Calculations with optB86b-vdW in VASP yield the mean nearest-neighbour distances of 10 crystals of space group R3m, which the table collects. The mean atomic mass is not a result of the calculations but follows directly from the formula.

```
crystal,mean nearest-neighbour distance (Å),mean atomic mass (u)
NaTiBrN,2.37,41
NiS,2.24,45
NiSe,2.37,69
GePbP2,2.44,85
Ga2TeSe,2.52,87
ZnPtSeO,2.08,89
NiTe,2.54,93
InTe,2.83,121
Bi4Te3S3,2.97,131
Bi2Te3,3.11,160
```

The largest mean nearest-neighbour distance in the table belongs to Bi2Te3, the smallest mean nearest-neighbour distance to ZnPtSeO. A larger mean nearest-neighbour distance is, for the most part, accompanied by a higher mean atomic mass. NaTiBrN and ZnPtSeO depart from this pattern. The mean nearest-neighbour distance is larger for NaTiBrN (2.37 Å) than for ZnPtSeO (2.08 Å), yet the mean atomic mass of NaTiBrN, at 41 u, is lower than the 89 u found for ZnPtSeO. For NiS 2.24 Å, NiSe 2.37 Å, NiTe 2.54 Å, the mean nearest-neighbour distance increases each time the changing element is replaced by the one below it in the group.